The density of states near the Fermi level and volume per atom of 9 crystals of four elements were calculated with PBEsol in VASP 6.6.1 and are listed below. The mean atomic mass is not a calculated result. It follows from the formula.

<table>
<tr><th>crystal</th><th>structure</th><th>mean atomic mass (u)</th><th>DOS within 0.2 eV of the Fermi level (states/eV per atom)</th><th>volume per atom (Å³)</th></tr>
<tr><td>Ge4SnPb4C</td><td>R3m</td><td>125.0</td><td>0.2</td><td>28.325</td></tr>
<tr><td>GaAuTeSe</td><td>R3m</td><td>118.3</td><td>0.2</td><td>27.130</td></tr>
<tr><td>TaW3C2N2</td><td>Pmm2</td><td>98.1</td><td>0.2</td><td>10.334</td></tr>
<tr><td>LuNiPtSi2</td><td>I4mm</td><td>97.0</td><td>0.4</td><td>15.490</td></tr>
<tr><td>Al4NiPtIr2</td><td>Pm</td><td>93.3</td><td>0.5</td><td>13.582</td></tr>
<tr><td>CoNi2Cu3Sn2</td><td>Pm</td><td>75.5</td><td>0.6</td><td>12.967</td></tr>
<tr><td>NaLiIr2O6</td><td>R3</td><td>51.0</td><td>0.6</td><td>10.338</td></tr>
<tr><td>HfSi3CN3</td><td>P4mm</td><td>39.6</td><td>0.2</td><td>9.370</td></tr>
<tr><td>LiMoSO</td><td>R3m</td><td>37.7</td><td>0.4</td><td>11.763</td></tr>
</table>

The largest volume per atom belongs to Ge4SnPb4C, at 28.325 Å³. The smallest belongs to HfSi3CN3, at 9.370 Å³. Crystals with a higher mean atomic mass mostly have a larger volume per atom as well. TaW3C2N2 and CoNi2Cu3Sn2 go against this. TaW3C2N2 has the higher mean atomic mass (98.1 u against 75.5 u), yet its volume per atom is smaller: 10.334 Å³ against 12.967 Å³.